**Calculated formation energy and lattice parameter a of crystals of space group P3m1 that contain nitrogen**

In this exercise we work with 16 crystals of space group P3m1 that contain nitrogen, whose formation energy and lattice parameter a were computed at the MACE-MPA-0 level in MACE 0.3.16.

```
crystal     formation energy (eV/atom)  a (Å)
TiCr3Mo4N8                       -0.56  2.818
TaCrWN3                          -0.55  2.871
TiMoCN                           -0.63  2.945
Al2GaBN4                         -0.89  3.015
ZrCrMoN3                         -0.75  3.120
Hf3Al2MoN2                       -0.86  3.135
ZrTiN2                           -1.72  3.142
ZrHfN2                           -1.79  3.180
HfNb5CN5                         -1.03  3.182
Co2BrN                            0.10  3.210
YNbN2                            -1.29  3.251
GaSbN2                            0.12  3.266
YGa2In3N6                        -0.09  3.278
AlInSb2N4                         0.08  3.355
Ga6As3P2N                        -0.26  3.878
YAlAsN                           -1.11  3.937
```

Comparing formation energy with lattice parameter a row by row, no consistent pattern appears. Of all entries, YAlAsN shows the largest lattice parameter a (3.937 Å), while TiCr3Mo4N8 shows the smallest (2.818 Å). Among the crystals, 3 contain chromium. Their mean lattice parameter a is 2.936 Å, while that of the others is 3.290 Å.